## Mean nearest-neighbour distance and band gap of sheets that contain antimony

The table below lists the mean nearest-neighbour distance and band gap of 10 sheets that contain antimony, calculated with PBEsol in GPAW.

```
crystal        mean nearest-neighbour distance (Å)  band gap (eV)
In2Sb2Te3Se3                                  2.83           0.00
Cu2SbPSe6                                     2.40           0.00
AlGa2Sb3Te9                                   2.84           0.00
Bi4Sb4Te8SeS3                                 2.91           0.82
AlGa2Sb3S9                                    2.51           0.87
Bi6Sb2Se7S5                                   2.75           0.70
Sb2As2Te3Se3                                  2.75           0.38
YGeSbTe4                                      2.93           0.00
Ge2Sb4Te6SeS                                  2.86           0.28
AlGa2Sb3Se9                                   2.64           0.50
```

The largest mean nearest-neighbour distance in the set belongs to YGeSbTe4 (2.93 Å), and the smallest belongs to Cu2SbPSe6 (2.40 Å). Across these crystals, knowing the mean nearest-neighbour distance says little about the band gap.